For 15 point defects in crystals that contain silver, the change in volume per atom and distance to the site's neighbours were calculated with r2SCAN using the unnamed plane-wave code. The results are given below.

```
crystal        crystal structure                      defect  change in volume (%)  mean distance to neighbours (Å)
AlAgO2                  P6_3/mmc                    12.5% As                   3.6                            2.073
Al2CoAg                   P4/mmm  Sn-doped, cell of 32 atoms                   2.0                            2.581
Al4CoAg                     R-3m  Zn-doped, cell of 24 atoms                   1.8                            2.583
ZnAg2I4                   Pmn2_1  Hg-doped, cell of 28 atoms                   1.2                            2.834
BaAgSeF                   P4/nmm  Rb-doped, cell of 32 atoms                   1.1                            2.794
Ag2SnTe2Se                    Cm  Cd-doped, cell of 36 atoms                   0.9                            2.813
Ca3Ag3SbAs2                P-62m  Zn-doped, cell of 54 atoms                   0.1                            3.174
AgPt3                 Cu3Au type  Pd-doped, cell of 32 atoms                  -0.1                            2.805
In2CuAgTe2Se2                 C2  Sb-doped, cell of 32 atoms                  -0.2                            2.695
Ag5Pb2O6                   P-31m                     5.56% N                  -0.6                            2.169
BaLiAgGeSe4                  I-4  Ga-doped, cell of 32 atoms                  -0.6                            2.398
GaFe2AgTe4                 I-42m  Cu-doped, cell of 32 atoms                  -0.8                            2.580
AgAu7                      Fm-3m  Cu-doped, cell of 32 atoms                  -0.9                            2.857
AgBF5                       P4/n                       10% O                  -1.7                            1.964
Ag                           fcc                    12.5% Pd                  -2.1                            2.881
```

The change in volume per atom varies without clear dependence on the distance to the site's neighbours in this table. The largest change in volume per atom in the table belongs to AlAgO2 with 12.5% As, at 3.6 %. The smallest change in volume per atom belongs to Ag with 12.5% Pd, at -2.1 %. Hg-doped ZnAg2I4 and Ag with 12.5% Pd have nearly the same distance to the site's neighbours (2.834 Å and 2.881 Å), but their change in volume per atom differs clearly: 1.2 % against -2.1 %.